**Density, volume per atom and maximum atomic spin moment for a set of crystals of three elements**

We calculate the density, volume per atom and maximum atomic spin moment of 9 crystals of three elements. We use rSCAN and run the calculations in VASP 6.6.1. The table below shows the results. The column of mean atomic mass needs no calculation. The formula determines it.

| crystal | structure | density (g/cm³) | volume per atom (Å³) | mean atomic mass (u) | max. spin moment of an atom (μB) |
|---|---|---|---|---|---|
| NdAu2Sn2 | I4/mmm | 10.514 | 24.50 | 155.12 | 3.021 |
| CrAuO2 | R-3m | 9.703 | 12.02 | 70.24 | 2.895 |
| Fe2Co21B6 | Fm-3m | 8.433 | 9.60 | 48.76 | 3.096 |
| EuRhGe3 | I4mm | 8.046 | 19.51 | 94.55 | 6.432 |
| NbCrC2 | R-3m | 6.847 | 10.24 | 42.23 | 2.403 |
| Mn3WO6 | R-3 | 6.289 | 11.74 | 44.46 | 4.482 |
| Al2CoCu | P-6m2 | 5.787 | 12.66 | 44.11 | 1.116 |
| V2Si2O7 | Fd-3m | 4.755 | 8.57 | 24.55 | 1.913 |
| TiAl10W | P312 | 4.485 | 15.47 | 41.79 | 0.772 |

EuRhGe3 has the largest maximum atomic spin moment in the table, at 6.432 μB. TiAl10W has the smallest, at 0.772 μB. The table shows a trend. The maximum atomic spin moment is usually larger in crystals whose mean atomic mass is higher.

Mn3WO6 has a mean atomic mass of 44.46 u and a maximum atomic spin moment of 4.482 μB. NdAu2Sn2 has a higher mean atomic mass, 155.12 u. Its maximum atomic spin moment, 3.021 μB, is nonetheless smaller. This pair goes against the trend. A similar mean atomic mass does not mean a similar maximum atomic spin moment. Mn3WO6 has 44.46 u and Al2CoCu has 44.11 u, but the maximum atomic spin moment is 4.482 μB for Mn3WO6 and 1.116 μB for Al2CoCu.